Calculated band gaps of crystals that contain titanium

Calculations with PBE in CP2K gave the band gaps of 8 crystals that contain titanium. The table below shows the results. Structure relaxation was done earlier, with r2SCAN+D3(BJ). The mean atomic mass comes from the formula alone, not from the calculations.

| crystal | band gap (eV) | mean atomic mass (u) |
|---|---|---|
| TiNbReWS8 (Pmm2) | 0.00 | 63.9 |
| TiPt3Se7S (Pm) | 0.00 | 101.5 |
| Ti2CS2 (I4/mmm) | 0.00 | 34.4 |
| Ti2TaSnSe8 (P2/m) | 0.00 | 85.6 |
| NaTi2HO5 (Cm) | 0.25 | 22.2 |
| HfTiS4 (C2/c) | 0.39 | 59.1 |
| TiSnS4 (P3m1) | 0.47 | 49.1 |
| Hf2TiS6 (C2/m) | 0.48 | 66.4 |

These crystals show no clear trend in the mean atomic mass with the band gap.

The calculations say nothing about whether every crystal here can be made. Some have so far been described only on paper.